**Crystals that contain chromium: formation energy and mean nearest-neighbour distance**

The table lists the formation energy and mean nearest-neighbour distance of 11 crystals that contain chromium. All values were calculated with PBEsol in GPAW 26.7.0.

| crystal | formation energy (eV/atom) | mean nearest-neighbour distance (Å) |
|---|---|---|
| CrCdFeCo (F-43m) | 0.51 | 2.61 |
| CrNi5 (Cmmm) | −0.01 | 2.44 |
| Cr2GeC (P6_3/mmc) | −0.16 | 2.11 |
| Cr3Al2WC2 (P3m1) | −0.17 | 2.15 |
| CrAlFe2 (Heusler) | −0.19 | 2.43 |
| CrPtTe4 (P-3m1) | −0.30 | 2.68 |
| VCrSi2 (P2_1) | −0.44 | 2.34 |
| Cr2WB3 (Cmcm) | −0.51 | 1.99 |
| VCr2N3 (P-6m2) | −0.90 | 2.01 |
| NbCrTe2O10 (P4) | −1.50 | 1.81 |
| NbCrS2O10 (P4) | −1.70 | 1.58 |

The formation energy and the mean nearest-neighbour distance tend to rise together. There may be exceptions. The tendency does not hold for Cr2GeC and CrPtTe4. The formation energy of Cr2GeC is −0.16 eV/atom, that of CrPtTe4 is −0.30 eV/atom. The mean nearest-neighbour distance of Cr2GeC is 2.11 Å, that of CrPtTe4 is 2.68 Å, so it is smaller for Cr2GeC.

Keep in mind that some of these crystals exist only on paper. The calculations do not show which of them can be made.